# Computed values of elastic constant C11, refractive index at 193 nm and elastic constant C12 for crystals of space group P4/mmm

Calculated values of elastic constant C11, refractive index at 193 nm and elastic constant C12 are given below for 9 crystals of space group P4/mmm. All were obtained with PBEsol using VASP. Such calculations give no indication of whether every one of these crystals can be made, and some of them exist only on paper.

| crystal | C11 (GPa) | refractive index at 193 nm | C12 (GPa) |
|---|---|---|---|
| CsCd4AsN2 | 96.22 | 1.29 | 29 |
| CaMg2BiN | 125.12 | 1.29 | 61 |
| CsMg4AsN2 | 125.43 | 1.72 | 24 |
| CaMg2SbN | 137.93 | 1.27 | 62 |
| CaMg2AsN | 168.08 | 1.42 | 59 |
| CaMg2PN | 185.51 | 1.40 | 57 |
| Sr2ZrSnO6 | 283.37 | 2.22 | 126 |
| Sr2ZrTiO6 | 309.28 | 2.42 | 127 |
| HfSnPb2O6 | 320.88 | 2.27 | 94 |

Of all entries, the refractive index at 193 nm is highest for Sr2ZrTiO6 (2.42) and lowest for CaMg2SbN (1.27). Where the refractive index at 193 nm is higher, the elastic constant C11 is, as a rule, higher too. Against this trend, the elastic constant C11 of CsMg4AsN2 (125.43 GPa) is lower than that of CaMg2PN (185.51 GPa), even though the refractive index at 193 nm of CsMg4AsN2 (1.72) is higher than that of CaMg2PN (1.40). Along CaMg2PN 1.40, CaMg2AsN 1.42, CaMg2SbN 1.27, CaMg2BiN 1.29, where only one element changes down a group of the periodic table, the refractive index at 193 nm neither rises nor falls consistently.